This table contains calculated values of formation energy, density and volume per atom for 14 crystals that contain indium. The calculations used PBEsol and were carried out in VASP. Whether each of these crystals can actually be made is not determined by such calculations. Some are known only on paper.

| crystal | formation energy (eV/atom) | density (g/cm³) | volume per atom (Å³) |
|---|---|---|---|
| AlGa2In3Sb6 (P3m1) | -0.072 | 5.416 | 31.7 |
| Y3Sc2InSb6 (P3m1) | -0.857 | 6.124 | 27.2 |
| AlGaInTe3 (C2/m) | -0.247 | 6.291 | 26.1 |
| InAuSn (P4/nmm) | -0.208 | 9.921 | 24.0 |
| In7As2P3N2 (Imm2) | -0.025 | 5.576 | 22.9 |
| In5SbP2N2 (R3m) | 0.114 | 5.766 | 22.6 |
| Y2Sc2AlInAs6 (P2/m) | -0.912 | 5.516 | 21.5 |
| TiInRh2 (Heusler) | -0.658 | 10.009 | 15.3 |
| InCuF4 (C2/m) | -1.915 | 5.038 | 14.0 |
| YInN2 (R-3m) | -0.888 | 7.193 | 13.4 |
| In3SbO6 (R3) | -1.517 | 7.007 | 13.3 |
| Ga2InN3 (R3) | -0.377 | 6.472 | 12.7 |
| Ti3InO6 (R3) | -2.590 | 5.359 | 11.0 |
| Al4In2WO12 (P1) | -2.442 | 6.069 | 10.3 |

The largest volume per atom in the table belongs to AlGa2In3Sb6 (31.7 Å³), the smallest to Al4In2WO12 (10.3 Å³). Crystals with a higher formation energy mostly have a larger volume per atom as well. Compare In5SbP2N2 (formation energy 0.114 eV/atom, volume per atom 22.6 Å³) with Y3Sc2InSb6 (formation energy -0.857 eV/atom, volume per atom 27.2 Å³). Here the crystal with the higher formation energy has the smaller volume per atom. The comparison of Ga2InN3 with Y2Sc2AlInAs6 gives a further deviation. Although the formation energy of Ga2InN3 is higher (-0.377 eV/atom against -0.912 eV/atom), the volume per atom of Ga2InN3 is smaller (12.7 Å³ against 21.5 Å³). Splitting the table into the 3 crystals that contain oxygen and the remainder gives mean volumes per atom of 11.5 Å³ and 21.0 Å³, respectively.